**Table of gap between filled and empty levels and maximum atomic spin moment across point defects in crystals that contain sulfur**

This memo covers 7 point defects in crystals that contain sulfur. Their gap between filled and empty levels and maximum atomic spin moment come from r2SCAN calculations run in VASP 6.6.1 and are given in the table that follows. Keep in mind that the geometries come from an earlier relaxation with PBEsol.

| crystal | crystal structure | defect | gap between filled and empty levels (eV) | max. spin moment of an atom (μB) |
|---|---|---|---|---|
| ZnIn2S4 | spinel | Li-doped, cell of 28 atoms | 0.000 | 0.060 |
| In4SnS8 | R3m | P-doped, cell of 26 atoms | 0.000 | 0.302 |
| InPS4 | C2 | 25% As, +0.75% biaxial strain in the (100) plane | 0.368 | 0.374 |
| Al2S3 | R-3c | S-on-Al antisite, cell of 30 atoms | 0.457 | 0.292 |
| In2S3 | Cc | 25% Mg | 0.795 | 0.370 |
| CrAuS2 | R-3m | C interstitial, cell of 33 atoms | 0.817 | 2.962 |
| CaSO4 | Cmcm | S vacancy, cell of 35 atoms | 1.913 | 1.292 |

Of the crystals listed, the C interstitial in CrAuS2 has the largest maximum atomic spin moment (2.962 μB) and Li-doped ZnIn2S4 has the smallest maximum atomic spin moment (0.060 μB). Sorting by maximum atomic spin moment and by gap between filled and empty levels gives broadly similar orders, since crystals with a larger maximum atomic spin moment tend to have a larger gap between filled and empty levels. P-doped In4SnS8 and the S-on-Al antisite in Al2S3 go against this tendency. The maximum atomic spin moment of P-doped In4SnS8 (0.302 μB) is larger than that of the S-on-Al antisite in Al2S3 (0.292 μB), yet its gap between filled and empty levels (0.000 eV) is smaller than the gap between filled and empty levels of the S-on-Al antisite in Al2S3 (0.457 eV). Group the rows into the 4 crystals that contain indium and the rest. The first group has a mean maximum atomic spin moment of 0.276 μB, the second a mean of 1.515 μB.